### Computed minimum optical phonon frequency, shear modulus and birefringence for a set of crystals that contain oxygen

We calculated the minimum optical phonon frequency, shear modulus and birefringence of 14 crystals that contain oxygen with PBEsol in VASP. The results are collected in the table below.

```
crystal    structure  min. optical phonon at Γ (cm⁻¹)  shear modulus (GPa)  birefringence, extraordinary less ordinary index
Al2MoO6        P-31m                           255.69                166.9                                            0.3614
MgSc4ZnO8      F-43m                           117.91                 75.4                                            0.0000
Mg6TeSO12        R-3                           156.33                 73.5                                            0.0055
ScInO3           R3m                           108.94                 57.8                                           −0.0393
Sc2ZnO4       spinel                           109.06                 76.0                                            0.0000
ZnSiO3          R-3c                            83.46                 41.5                                           −0.0325
BaTaSbO6       F-43m                           127.29                119.0                                            0.0000
K2TaAsO6       Fm-3m                           191.03                139.2                                            0.0000
CdAs2O6        P-31m                           133.48                 64.3                                           −0.1611
GeO2        I4_1/amd                           191.77                 89.2                                            0.0124
NaTi2BiO6       P4mm                            67.27                 33.8                                           −0.0990
K2TaVO6        Fm-3m                          −288.80                112.5                                            0.0000
MgZrB2O6         R-3                           165.69                 77.3                                           −0.1432
BaTaSbO6        P312                            88.39                 39.0                                           −0.2486
```

As a rule of thumb for this table, the higher the shear modulus, the higher the birefringence. Not every pair of crystals follows it. BaTaSbO6 (F-43m) and Mg6TeSO12 do not follow this tendency. BaTaSbO6 (F-43m) has the higher shear modulus (119.0 GPa against 73.5 GPa), but its birefringence is lower (0.0000 against 0.0055).

When a phonon frequency in the table is negative, read it as imaginary. A structure with imaginary frequencies is not stable in the form in which it was computed.